# A table of mean nearest-neighbour distance and density for crystals with the cubic Laves structure

Collected here are 8 crystals with the cubic Laves structure together with their mean nearest-neighbour distance and density, as calculated in VASP with r2SCAN+rVV10. Unlike the other columns, the mean atomic mass is not calculated but taken from the chemical formula.

```json
[
  {"crystal": "NaBi2", "mean nearest-neighbour distance (Å)": 3.492, "density (g/cm³)": 7.19, "mean atomic mass (u)": 146.98},
  {"crystal": "ZrCr2", "mean nearest-neighbour distance (Å)": 2.647, "density (g/cm³)": 7.31, "mean atomic mass (u)": 65.07},
  {"crystal": "ZrMo2", "mean nearest-neighbour distance (Å)": 2.836, "density (g/cm³)": 8.62, "mean atomic mass (u)": 94.37},
  {"crystal": "ZrCo2", "mean nearest-neighbour distance (Å)": 2.550, "density (g/cm³)": 8.75, "mean atomic mass (u)": 69.70},
  {"crystal": "BaPd2", "mean nearest-neighbour distance (Å)": 2.980, "density (g/cm³)": 9.19, "mean atomic mass (u)": 116.72},
  {"crystal": "EuPd2", "mean nearest-neighbour distance (Å)": 2.887, "density (g/cm³)": 10.53, "mean atomic mass (u)": 121.60},
  {"crystal": "CaPt2", "mean nearest-neighbour distance (Å)": 2.856, "density (g/cm³)": 12.83, "mean atomic mass (u)": 143.41},
  {"crystal": "CaIr2", "mean nearest-neighbour distance (Å)": 2.813, "density (g/cm³)": 13.24, "mean atomic mass (u)": 141.51}
]
```

Of the crystals in the table, NaBi2 has the largest mean nearest-neighbour distance, at 3.492 Å, while ZrCo2 has the smallest, at 2.550 Å. Crystals with a higher mean atomic mass tend to have a larger mean nearest-neighbour distance as well. CaPt2 and BaPd2 provide a counterexample. The mean atomic mass of CaPt2 is higher (143.41 u against 116.72 u), but the mean nearest-neighbour distance of CaPt2 is smaller (2.856 Å against 2.980 Å).